### Computed density and mean nearest-neighbour distance for crystals of space group Fm-3m that contain palladium

For 6 crystals of space group Fm-3m that contain palladium, the density and mean nearest-neighbour distance were calculated with PET-OMAD-S. The calculations were performed with UPET, and the results are collected in the table. The mean atomic mass depends only on the chemical formula and is therefore not a result of the calculations.

```json
[
  {"crystal": "Rb2PdCl6", "mean atomic mass (u)": 54.45, "density (g/cm³)": 3.39, "mean nearest-neighbour distance (Å)": 2.5775},
  {"crystal": "Cs2PdF6", "mean atomic mass (u)": 54.03, "density (g/cm³)": 4.46, "mean nearest-neighbour distance (Å)": 2.2043},
  {"crystal": "Cu6AuPd", "mean atomic mass (u)": 85.58, "density (g/cm³)": 11.39, "mean nearest-neighbour distance (Å)": 2.6033},
  {"crystal": "Cs2PdBr6", "mean atomic mass (u)": 94.63, "density (g/cm³)": 4.80, "mean nearest-neighbour distance (Å)": 2.7570},
  {"crystal": "LiPd7", "mean atomic mass (u)": 93.99, "density (g/cm³)": 10.97, "mean nearest-neighbour distance (Å)": 2.7201},
  {"crystal": "Cs2PdCl6", "mean atomic mass (u)": 64.99, "density (g/cm³)": 3.69, "mean nearest-neighbour distance (Å)": 2.6046}
]
```

In general, a larger mean nearest-neighbour distance is accompanied by a higher mean atomic mass. One deviation from the trend is found when Cs2PdCl6 is compared with Cu6AuPd: with a larger mean nearest-neighbour distance (2.6046 Å against 2.6033 Å), Cs2PdCl6 nevertheless has a mean atomic mass that is lower (64.99 u against 85.58 u). The largest mean nearest-neighbour distance in the table is found for Cs2PdBr6, at 2.7570 Å, and the smallest for Cs2PdF6, at 2.2043 Å.